The table lists the longitudinal speed of sound, Young's modulus, density and Debye temperature of 13 crystals of space group P1. All values were calculated with MACE-MPA-0 in MACE.

\begin{tabular}{lrrrr}
\hline
crystal & longitudinal speed of sound (km/s) & Young's modulus (GPa) & density (g/cm³) & elastic Debye temperature (K) \\
\hline
Si3SnO8 & 4.684 & 40.4 & 2.4 & 318.1 \\
Ti3GeN4O2 & 5.579 & 73.8 & 3.1 & 397.7 \\
Cs4Na3LiSi2O8 & 3.295 & 27.8 & 3.9 & 204.8 \\
AlGa7C2O8 & 5.543 & 106.8 & 4.4 & 423.3 \\
ZrHfV2S8 & 5.197 & 83.2 & 4.8 & 323.4 \\
MgZnCd2TeSe3 & 3.639 & 43.2 & 4.8 & 198.9 \\
MgZnCdO3 & 5.271 & 82.8 & 5.0 & 343.9 \\
Zn3Be3Te4Se2 & 4.378 & 75.6 & 5.1 & 275.6 \\
LuScSiGeO7 & 6.624 & 157.4 & 5.1 & 486.9 \\
La8SeS7O4 & 4.608 & 81.7 & 5.3 & 282.9 \\
HfSi2GeO8 & 7.605 & 263.7 & 5.9 & 638.3 \\
AlIn5WO12 & 5.848 & 160.5 & 6.9 & 426.7 \\
PdPt3Bi3Sb5 & 3.514 & 91.1 & 10.8 & 204.4 \\
\hline
\end{tabular}

- As a rule, a higher Young's modulus goes with a higher density in this table.
- Not every pair follows the trend. For AlGa7C2O8, the Young's modulus is 106.8 GPa and the density is 4.4 g/cm³. For Zn3Be3Te4Se2, they are 75.6 GPa and 5.1 g/cm³. So AlGa7C2O8 has the higher Young's modulus but the lower density.
- PdPt3Bi3Sb5 has the highest density, with 10.8 g/cm³. Si3SnO8 has the lowest, with 2.4 g/cm³.